Fermi velocity, formation energy and density of states near the Fermi level of crystals with the Heusler structure that contain nickel

We calculate the Fermi velocity, formation energy and density of states near the Fermi level of 15 crystals with the Heusler structure that contain nickel with r2SCAN, using GPAW, and collect the results below.

\begin{tabular}{lrrr}
\hline
crystal & mean Fermi velocity (×10⁵ m/s) & formation energy (eV/atom) & DOS within 0.2 eV of the Fermi level (states/eV per atom) \\
\hline
Ni2CuSi & 6.3 & -0.3191 & 0.50 \\
TiAlNi2 & 3.3 & -0.6401 & 0.81 \\
TiNi2Sn & 3.3 & -0.4320 & 0.61 \\
HfNi2Sn & 4.2 & -0.4795 & 0.50 \\
Ni2CuSn & 6.5 & -0.0949 & 0.52 \\
LiNi2Si & 5.1 & -0.4609 & 0.57 \\
MgNi2Sn & 6.6 & -0.2286 & 0.49 \\
NbAlNi2 & 3.4 & -0.4560 & 0.59 \\
TiNi2Au & 3.4 & -0.2793 & 0.94 \\
Ni2AuSi & 6.9 & -0.0424 & 0.49 \\
MgGaNi2 & 5.4 & -0.3003 & 0.60 \\
LiNi2Sn & 5.4 & -0.2137 & 0.60 \\
ScNi2Sn & 3.9 & -0.5430 & 0.60 \\
Ni2AgSn & 6.5 & 0.0154 & 0.54 \\
NiCu2Sn & 7.9 & 0.0743 & 0.41 \\
\hline
\end{tabular}

The density of states near the Fermi level ranges from 0.41 states/eV per atom for NiCu2Sn up to 0.94 states/eV per atom for TiNi2Au. A higher Fermi velocity usually goes with a lower density of states near the Fermi level in this set.

MgGaNi2 and HfNi2Sn go the other way. MgGaNi2 has the higher Fermi velocity, 5.4 ×10⁵ m/s against 4.2 ×10⁵ m/s, and still its density of states near the Fermi level is higher, 0.60 states/eV per atom against 0.50 states/eV per atom. The pair of TiNi2Au and TiNi2Sn likewise runs against the trend. Although TiNi2Au has a higher Fermi velocity (3.4 ×10⁵ m/s, against 3.3 ×10⁵ m/s), its density of states near the Fermi level is higher, at 0.94 states/eV per atom compared with 0.61 states/eV per atom for TiNi2Sn. For the 3 crystals that contain titanium, the density of states near the Fermi level averages 0.79 states/eV per atom. The rest average 0.53 states/eV per atom.